**Calculated surface energy, electron affinity, band gap and ionisation energy of films that contain carbon**

This table holds calculated surface energy, electron affinity, band gap and ionisation energy for 9 films that contain carbon. The method is PBEsol, the program Quantum ESPRESSO 7.5.

| crystal | crystal structure | film | surface energy (J/m²) | electron affinity (eV) | band gap (eV) | ionisation energy (eV) |
|---|---|---|---|---|---|---|
| SiSnC2(11-20) | R3m | 6.6 Å | 2.034 | 4.6 | 0.44 | 5.051 |
| Ga4C3(11-20) | R-3m | 6.7 Å | 1.398 | 3.4 | 0.80 | 4.225 |
| Si9C(100) | Imm2 | 3.7 Å | 1.111 | 4.5 | 0.74 | 5.206 |
| Si3Ge3SnC(010) | Cm | 3.8 Å | 0.893 | 4.3 | 0.64 | 4.952 |
| BaCO3(100) | C2/m | 13.5 Å | 0.355 | 1.4 | 3.95 | 5.356 |
| CdCN2(110) | I-42d | 13.8 Å | 0.314 | 3.8 | 2.13 | 5.983 |
| Rb2PdC2(11-20) | P-3m1 | 10.7 Å | 0.311 | 1.2 | 1.24 | 2.448 |
| BaP2C(10-10) | R-3m | 7.5 Å | 0.134 | 3.4 | 1.03 | 4.468 |
| CO2(100) | P4_12_12 | 4.0 Å | −0.675 | 3.4 | 4.71 | 8.094 |

The surface energy mostly falls as the band gap rises: a larger band gap tends to mean a lower surface energy. Exceptions exist. For BaCO3(100), the band gap is 3.95 eV and the surface energy 0.355 J/m², for BaP2C(10-10) they are 1.03 eV and 0.134 J/m², so the band gap of BaCO3(100) is larger while its surface energy is higher. At 4.71 eV, the band gap of CO2(100) is the largest in the table. At 0.44 eV, that of SiSnC2(11-20) is the smallest.